## Films that contain cobalt and their calculated net spin moment per atom and density of states near the Fermi level

For 8 films that contain cobalt, the net spin moment per atom and density of states near the Fermi level were calculated with revPBE, using FLEUR, and the results are collected in the table. The structures used here had been relaxed beforehand with a different method, PBEsol.

```
crystal       crystal structure                     film  net moment per atom (μB)  DOS within 0.2 eV of the Fermi level (states/eV per atom)
MnCo(001)                     –   8 Å, Mn at the surface                      2.26                                                      1.534
CoIrRu(0001)                  –  13 Å, Co at the surface                      0.62                                                      1.254
CoPt(111)                     –   8 Å, Pt at the surface                      0.96                                                      0.890
FeCo(001)                     –   8 Å, Fe at the surface                      2.19                                                      1.250
Fe2CoPd(110)             P4/mmm                    7.6 Å                      1.98                                                      0.868
FeCo2Ge(110)            Heusler                    8.0 Å                      1.29                                                      0.533
CoAg(111)                     –   8 Å, Ag at the surface                      0.81                                                      0.428
CoRu(111)                     –   8 Å, Ru at the surface                      0.61                                                      1.533
```

In these data the net spin moment per atom does not follow the density of states near the Fermi level in any evident way. The 3 crystals that contain iron have a mean net spin moment per atom of 1.82 μB, the others one of 1.05 μB.